# Results for crystals that contain copper: minimum direct gaps

The following table holds calculated minimum direct gaps for 10 crystals that contain copper. The calculations used GLLB-SC and were run in GPAW 26.7.0. All structures used here had first been relaxed with PBE. The mean atomic mass requires no calculation of the crystal. It follows from the formula alone.

| crystal | mean atomic mass (u) | minimum direct gap (eV) |
|---|---|---|
| CuScO2 (P6_3/mmc) | 35.1 | 4.65 |
| GaCuO2 (P6_3/mmc) | 41.3 | 2.68 |
| GaCuPCl (R3m) | 49.9 | 2.68 |
| TaCu3Te4 (P-43m) | 110.2 | 2.28 |
| NbCuO3 (R-3c) | 40.9 | 1.93 |
| NaCuO2 (C2/m) | 29.6 | 1.93 |
| GaCuS2 (I-42d) | 49.3 | 1.78 |
| AlInCu2Se4 (P-3m1) | 73.1 | 1.58 |
| MgCu2O4 (I4_1/a) | 30.8 | 1.27 |
| GaCuAsBr (I2_12_12_1) | 72.0 | 0.89 |

No crystal here exceeds CuScO2 in minimum direct gap, and none falls below GaCuAsBr. Knowing the minimum direct gap of a crystal here says little about its mean atomic mass.